I calculated band gaps for 7 crystals that contain magnesium with HSE06+D3(BJ), using VASP. The results are collected in the table below. The crystal structures were relaxed beforehand with PBEsol. The mean atomic mass is not a result of the calculations. It follows directly from the formula.

```
crystal,structure,mean atomic mass (u),band gap (eV)
MgSnO2,P2_1/m,43.8,2.552
LiMgSb,P4/nmm,51.0,0.000
MgCdGe2P4,I-4,50.7,2.168
MgZnCd2O4,Amm2,47.3,1.910
SrMg2N2,P-3m1,32.8,2.962
Mg3SeS2,I-4m2,36.0,4.021
LiMgBi,P4/nmm,80.1,0.000
```

Crystals with a larger band gap mostly have a lower mean atomic mass. This does not hold for MgCdGe2P4 and MgZnCd2O4. Although MgCdGe2P4 has the larger band gap (2.168 eV against 1.910 eV), its mean atomic mass of 50.7 u is higher than that of MgZnCd2O4, 47.3 u.